Data on mean nearest-neighbour distance, longitudinal speed of sound and lattice parameter b for crystals of space group Pm

Calculations with LDA in VASP gave the mean nearest-neighbour distance, longitudinal speed of sound and lattice parameter b shown here for 7 crystals of space group Pm.

<table>
<tr><th>crystal</th><th>mean nearest-neighbour distance (Å)</th><th>longitudinal speed of sound (km/s)</th><th>b (Å)</th></tr>
<tr><td>AlGaIn2N4</td><td>1.958</td><td>6.7</td><td>3.290</td></tr>
<tr><td>TaSbO5</td><td>1.913</td><td>6.5</td><td>3.813</td></tr>
<tr><td>Cd4TeSe2S</td><td>2.581</td><td>3.7</td><td>4.290</td></tr>
<tr><td>PdPt3Si4</td><td>2.413</td><td>5.1</td><td>3.571</td></tr>
<tr><td>Si5GeSn2</td><td>2.414</td><td>5.6</td><td>4.026</td></tr>
<tr><td>AlGaIn2SbAs3</td><td>2.515</td><td>4.4</td><td>4.177</td></tr>
<tr><td>Ba4I5Cl3</td><td>3.188</td><td>3.0</td><td>4.955</td></tr>
</table>

A larger mean nearest-neighbour distance mostly goes with a lower longitudinal speed of sound in this set. Against the trend, AlGaIn2N4, although its mean nearest-neighbour distance (1.958 Å) is larger than that of TaSbO5 (1.913 Å), has a longitudinal speed of sound of 6.7 km/s, which is higher than the 6.5 km/s of TaSbO5. The longitudinal speed of sound is highest for AlGaIn2N4 (6.7 km/s) and lowest for Ba4I5Cl3 (3.0 km/s).